The table holds calculated Fermi velocity, density and mean nearest-neighbour distance for 15 crystals that contain zirconium. All runs used PBEsol in Quantum ESPRESSO.

| crystal | structure | mean Fermi velocity (×10⁵ m/s) | density (g/cm³) | mean nearest-neighbour distance (Å) |
|---|---|---|---|---|
| YZr | WC type | 2.604 | 5.744 | 3.2948 |
| ZrHf2Al | Pmm2 | 2.644 | 9.709 | 3.0134 |
| ZrHfAlPd | F-43m | 2.304 | 9.390 | 2.8501 |
| ZrNb | P2_1/m | 3.181 | 7.778 | 2.8253 |
| ZrNb3 | Cmmm | 3.599 | 8.309 | 2.7945 |
| Zr2ZnPt | P4mm | 4.186 | 10.151 | 2.7830 |
| Zr2SiGe | Pmmm | 3.881 | 6.482 | 2.7321 |
| ZrGe | rock salt | 4.684 | 6.864 | 2.7062 |
| ZrCu | P4/nmm | 4.969 | 7.646 | 2.6815 |
| ZrTaSi2 | Immm | 6.204 | 8.287 | 2.6286 |
| ZrSiGe2 | P3m1 | 2.055 | 4.426 | 2.4650 |
| Zr2CN | R-3m | 8.168 | 7.052 | 2.3037 |
| Zr2CO | P4/mmm | 7.505 | 7.168 | 2.2974 |
| ZrBeB | P-6m2 | 5.668 | 5.353 | 2.1766 |
| ZrVN2 | R-3m | 4.531 | 7.000 | 2.1345 |

As a rule, the Fermi velocity is lower where the mean nearest-neighbour distance is larger, with some exceptions. I note an exception in ZrNb3 and ZrSiGe2. The mean nearest-neighbour distance is 2.7945 Å for ZrNb3 and 2.4650 Å for ZrSiGe2, and the Fermi velocity is 3.599 ×10⁵ m/s and 2.055 ×10⁵ m/s, so the Fermi velocity of ZrNb3 is higher. The highest Fermi velocity in the table belongs to Zr2CN, at 8.168 ×10⁵ m/s, and the lowest to ZrSiGe2, at 2.055 ×10⁵ m/s.